## Table of electron affinity and minimum direct gap for films with (11-20) faces that contain phosphorus

For 10 films with (11-20) faces that contain phosphorus I computed the electron affinity and minimum direct gap with HSE06. The calculations were carried out in VASP 6.6.1, and the table summarizes the results. The structures used here had been relaxed with PBE in advance.

| crystal | crystal structure | film | electron affinity (eV) | minimum direct gap (eV) |
|---|---|---|---|---|
| In6BiSb3P2(11-20) | – | 7 Å, P at the surface | 4.2 | 0.9 |
| Al5As4P(11-20) | R3m | 6.0 Å | 4.9 | 1.0 |
| Al5As2P3(11-20) | R3m | 5.9 Å | 4.9 | 1.0 |
| AlGaPN(11-20) | P3m1 | 10.6 Å | 4.3 | 1.2 |
| GaIn2As2P(11-20) | P3m1 | 6.3 Å | 4.3 | 1.5 |
| Ga3SbAsP(11-20) | P3m1 | 8.2 Å | 3.7 | 1.8 |
| AlGaSbP(11-20) | P3m1 | 8.3 Å | 3.6 | 1.9 |
| In3SbP2(11-20) | P3m1 | 4.4 Å | 3.4 | 2.4 |
| GaInAsP(11-20) | R3m | 4.1 Å | 3.3 | 2.6 |
| AlP(11-20) | wurtzite | 15.5 Å | 3.5 | 2.6 |

The minimum direct gap and the electron affinity broadly run against each other in this table. A larger minimum direct gap usually comes with a smaller electron affinity. An exception is Al5As4P(11-20): its minimum direct gap of 1.0 eV is larger than that of In6BiSb3P2(11-20) (0.9 eV), but its electron affinity is larger, 4.9 eV compared with 4.2 eV.